Data set: band gap and mean nearest-neighbour distance of crystals of space group I4/mmm that contain nitrogen

VASP was used with PBE to calculate the band gap and mean nearest-neighbour distance of the 8 crystals of space group I4/mmm that contain nitrogen tabulated below. Mean atomic masses are included for reference and are derived from the formulae, not from the calculations.

| crystal | mean atomic mass (u) | band gap (eV) | mean nearest-neighbour distance (Å) |
|---|---|---|---|
| Ca2BeN2 | 23 | 1.0 | 1.898 |
| Sc2Ga2PN3 | 38 | 0.0 | 2.253 |
| Zr2Hf2NbN5 | 70 | 0.0 | 2.245 |
| Sc3InN4 | 38 | 0.7 | 2.253 |
| Sc3AlN4 | 27 | 0.4 | 2.163 |
| Nb2RuN3 | 55 | 0.0 | 2.112 |
| Sc3GaN4 | 33 | 0.6 | 2.222 |
| Al2GaN3 | 28 | 2.4 | 2.038 |

In most cases, the entries with a larger band gap are those with a lower mean atomic mass. The trend does not hold for Sc3InN4 and Sc3AlN4. Although Sc3InN4 has the larger band gap of the two (0.7 eV versus 0.4 eV), its mean atomic mass of 38 u is higher than that of Sc3AlN4 (27 u). The entries Sc3AlN4 0.4 eV, Sc3GaN4 0.6 eV, Sc3InN4 0.7 eV differ in a single element, taken from successive rows of one group. Going down the group, the band gap increases each time.